**Crystals that contain calcium: calculated densities of states near the Fermi level**

For 12 crystals that contain calcium, the table gives the densities of states near the Fermi level as we calculate them with TPSS, using VASP 6.6.1. These calculations start from structures that we relax beforehand with PBEsol. The mean atomic mass does not come from the calculations: it follows from the formula.

```
crystal      structure  DOS within 0.2 eV of the Fermi level (states/eV per atom)  mean atomic mass (u)
CaAl2Ge2         P-3m1                                                      0.115                  47.9
CaAl2Si2         P-3m1                                                      0.133                  30.0
CaAl2Pb2         P-3m1                                                      0.193                 101.7
CaRu2AsP          I4mm                                                      0.289                  69.6
Ca2HfRuO6         C2/m                                                      0.296                  45.6
Ca2Pd2Ge          Fdd2                                                      0.310                  73.1
CaLiPb2          F-43m                                                      0.437                 115.4
CaSn              Cmcm                                                      0.525                  79.4
CaScAgN2           R3m                                                      0.530                  44.2
CaLiTl2          F-43m                                                      0.567                 113.9
SrCaRu2O6         Amm2                                                      0.601                  42.6
CaNi2      cubic Laves                                                      0.878                  52.5
```

For these crystals, the mean atomic mass tells us little about the density of states near the Fermi level: the two show no clear relation. The mean density of states near the Fermi level comes to 0.147 states/eV per atom for the 3 crystals that contain aluminium and to 0.493 states/eV per atom for the others.